Crystals that contain silver: calculated density, volume per atom and band gap

The following table reports calculated values of the density, volume per atom and band gap for 10 crystals that contain silver, obtained at the LAK level in VASP 6.6.1.

```
crystal	structure	density (g/cm³)	volume per atom (Å³)	band gap (eV)
AgW	CsCl type	14.2	17.0	0.00
TiAl2Ag	P4/mmm	5.3	16.5	0.00
CaAg2IN	P4/mmm	6.0	21.8	0.40
AlAgTe2	P3m1	5.7	28.4	0.44
LiAgS	half-Heusler	4.3	18.9	1.34
MgAg2C2O6	R-3	4.8	11.3	1.97
AgNO3	R-3c	4.2	13.3	2.11
NaAgS	I4/mmm	3.2	28.2	2.19
Cs2AgBiCl6	Fm-3m	4.1	32.3	2.52
LiAgB2S4	I-4	3.4	16.0	2.72
```

In most of these crystals a higher density is matched by a smaller band gap, although this holds as a tendency rather than a rule. One pair that goes against it is CaAg2IN and TiAl2Ag. Although CaAg2IN has the higher density, 6.0 g/cm³ compared with 5.3 g/cm³, its band gap of 0.40 eV is larger than the 0.00 eV of TiAl2Ag. The 3 crystals that contain sulfur have a mean band gap of 2.08 eV, compared with 1.06 eV for the remainder.

It should be kept in mind that such calculations cannot establish whether every one of these crystals can actually be made, and some are known only on paper.